Table of density of states near the Fermi level and Fermi velocity for crystals of the CsCl type

For 10 crystals of the CsCl type the density of states near the Fermi level and Fermi velocity were computed with r2SCAN, using VASP, and the results are listed below. For the structures themselves, a relaxation with PBEsol was done first, and these calculations start from it. The mean atomic mass is listed for reference. It is fixed by the formula rather than computed.

```json
[
  {"crystal": "AlNi", "DOS within 0.2 eV of the Fermi level (states/eV per atom)": 0.402, "mean atomic mass (u)": 43, "mean Fermi velocity (×10⁵ m/s)": 7.2},
  {"crystal": "NiCu", "DOS within 0.2 eV of the Fermi level (states/eV per atom)": 1.389, "mean atomic mass (u)": 61, "mean Fermi velocity (×10⁵ m/s)": 2.1},
  {"crystal": "GaNi", "DOS within 0.2 eV of the Fermi level (states/eV per atom)": 0.409, "mean atomic mass (u)": 64, "mean Fermi velocity (×10⁵ m/s)": 7.3},
  {"crystal": "YCu", "DOS within 0.2 eV of the Fermi level (states/eV per atom)": 0.542, "mean atomic mass (u)": 76, "mean Fermi velocity (×10⁵ m/s)": 6.4},
  {"crystal": "IrSi", "DOS within 0.2 eV of the Fermi level (states/eV per atom)": 1.096, "mean atomic mass (u)": 110, "mean Fermi velocity (×10⁵ m/s)": 3.6},
  {"crystal": "MnW", "DOS within 0.2 eV of the Fermi level (states/eV per atom)": 0.964, "mean atomic mass (u)": 119, "mean Fermi velocity (×10⁵ m/s)": 4.3},
  {"crystal": "ZnAu", "DOS within 0.2 eV of the Fermi level (states/eV per atom)": 0.222, "mean atomic mass (u)": 131, "mean Fermi velocity (×10⁵ m/s)": 15.9},
  {"crystal": "NbW", "DOS within 0.2 eV of the Fermi level (states/eV per atom)": 0.557, "mean atomic mass (u)": 138, "mean Fermi velocity (×10⁵ m/s)": 8.5},
  {"crystal": "YAu", "DOS within 0.2 eV of the Fermi level (states/eV per atom)": 0.512, "mean atomic mass (u)": 143, "mean Fermi velocity (×10⁵ m/s)": 7.0},
  {"crystal": "InBi", "DOS within 0.2 eV of the Fermi level (states/eV per atom)": 0.546, "mean atomic mass (u)": 162, "mean Fermi velocity (×10⁵ m/s)": 11.7}
]
```

The highest density of states near the Fermi level in the table belongs to NiCu (1.389 states/eV per atom), and the lowest to ZnAu (0.222 states/eV per atom). On the whole, the Fermi velocity goes down as the density of states near the Fermi level goes up: where the density of states near the Fermi level is higher, the Fermi velocity is usually lower. An example that does not fit is NbW against YAu: 0.557 states/eV per atom against 0.512 states/eV per atom in density of states near the Fermi level, but 8.5 ×10⁵ m/s against 7.0 ×10⁵ m/s in Fermi velocity, so the Fermi velocity of NbW is higher.